Computed band gap, formation energy, volume per atom and density of crystals of space group Cm that contain selenium

Listed here are 14 crystals of space group Cm that contain selenium with their band gap, formation energy, volume per atom and density. These are calculated values, obtained with LDA in SIESTA, not measurements.

| crystal | band gap (eV) | formation energy (eV/atom) | volume per atom (Å³) | density (g/cm³) |
|---|---|---|---|---|
| Zn4TeSe2S | 1.08 | −0.55 | 22.64 | 5.31 |
| AlGaSe3 | 0.64 | −0.67 | 21.87 | 5.07 |
| Cd4TeSe2S | 0.46 | −0.49 | 27.86 | 5.72 |
| Cd3Te2Se | 0.37 | −0.37 | 31.49 | 5.90 |
| Mg2GeSe2O2 | 0.26 | −1.53 | 19.40 | 3.81 |
| GaIn3Te2Se2 | 0.15 | −0.38 | 30.38 | 5.65 |
| InSbTeSe2 | 0.00 | −0.32 | 26.59 | 6.52 |
| MoPbSe2S2 | 0.00 | −0.40 | 21.76 | 6.68 |
| TaWMo2Se8 | 0.00 | −0.68 | 19.86 | 8.28 |
| ReMo2SeS5 | 0.00 | −0.89 | 17.13 | 6.65 |
| GaSbTeSe2 | 0.00 | −0.26 | 25.10 | 6.31 |
| Cd2Sn2SeS3 | 0.00 | −0.58 | 22.15 | 5.97 |
| Bi4Te5Se | 0.00 | −0.18 | 31.44 | 8.20 |
| Hg4TeSe2S | 0.00 | −0.23 | 28.63 | 8.12 |

Among these crystals the density is highest for TaWMo2Se8 and lowest for Mg2GeSe2O2, with values of 8.28 g/cm³ and 3.81 g/cm³. The density and the band gap tend to run in opposite directions here. Where the density is higher, the band gap is mostly smaller. One exception is Zn4TeSe2S. Its density is higher than that of Mg2GeSe2O2 (5.31 g/cm³ against 3.81 g/cm³), yet its band gap is larger (1.08 eV against 0.26 eV). Another case that does not follow the tendency involves Cd3Te2Se and GaIn3Te2Se2. With 5.90 g/cm³, the density of Cd3Te2Se is higher than the 5.65 g/cm³ of GaIn3Te2Se2, while the band gap of Cd3Te2Se is larger, 0.37 eV against 0.15 eV. The 3 crystals that contain molybdenum have a mean density of 7.20 g/cm³. For the others the mean is 6.05 g/cm³. A simple case is the series Zn4TeSe2S 5.31 g/cm³, Cd4TeSe2S 5.72 g/cm³, Hg4TeSe2S 8.12 g/cm³: one element steps down its group, and with every step the density rises.